## Computed density and product of resistivity and mean free path for crystals of three elements

All entries are calculated values: the density and product of resistivity and mean free path of 9 crystals of three elements, computed with SG4 using VASP.

| crystal | density (g/cm³) | resistivity × mean free path (×10⁻¹⁶ Ω m²) |
|---|---|---|
| ScTiN2 (R-3m) | 4.968 | 9.707 |
| NbRuGe (P-6m2) | 9.789 | 10.076 |
| NbCo2Rh (P4/mmm) | 10.432 | 9.186 |
| NbRhIr2 (P4/mmm) | 16.652 | 11.140 |
| TaAl2Cu (P4/mmm) | 8.486 | 15.320 |
| V2GeC (R3m) | 6.738 | 10.777 |
| TaCo2Cu (P4/mmm) | 12.569 | 34.739 |
| TaRuGe (P-6m2) | 13.024 | 9.742 |
| ScHfN2 (R-3m) | 9.300 | 10.250 |

The product of resistivity and mean free path ranges from 9.186 ×10⁻¹⁶ Ω m² for NbCo2Rh to 34.739 ×10⁻¹⁶ Ω m² for TaCo2Cu. Density and product of resistivity and mean free path do not appear to be related in any clear way here. The 3 crystals that contain tantalum have a mean product of resistivity and mean free path of 19.934 ×10⁻¹⁶ Ω m², compared with 10.189 ×10⁻¹⁶ Ω m² for the others.